**Calculated elastic constant C33 and elastic constant C13 of crystals that contain rubidium**

The table below lists the elastic constant C33 and elastic constant C13 of 18 crystals that contain rubidium, calculated with SevenNet-l3i5 in SevenNet.

```
crystal     structure  C33 (GPa)  C13 (GPa)
RbLaRu2O6      P4/mmm     249.09        134
RbKNb2O6       P4/mmm     370.21         73
RbIn6Ni4        P-6m2      84.84         53
RbKZn2F6       P4/mmm     117.91         46
RbLaZr2S6      P4/mmm     156.12         45
Rb2Hf2O5       P4/mmm     109.86         43
Rb2Zr2O5       P4/mmm     102.36         42
Rb2Sn2O5       P4/mmm      88.88         33
RbBiF4           R-3m      62.50         23
RbO3           I4/mcm      28.25          9
RbS3Cl            R3m      22.68          9
Rb3K3Au2O2      P-4m2      35.42          9
CsRbClF          P4mm      16.79          6
CsRbBr2        P4/mmm      29.83          6
Rb2ZnCoCl6      P-3m1      43.92          6
Cs2RbBr3       I4/mmm      23.46          4
Cs2RbI3        I4/mmm      18.78          3
Cs2RbCl3       I4/mmm      24.31          1
```

Crystals with a higher elastic constant C33 mostly have a higher elastic constant C13 as well. Compared with CsRbClF, Cs2RbCl3 has the higher elastic constant C33 (24.31 GPa against 16.79 GPa), but its elastic constant C13, 1 GPa, is lower than the 6 GPa of CsRbClF. Split by whether they contain caesium, the crystals give mean values of elastic constant C13 of 4 GPa for the 5 that do and 40 GPa for those that do not.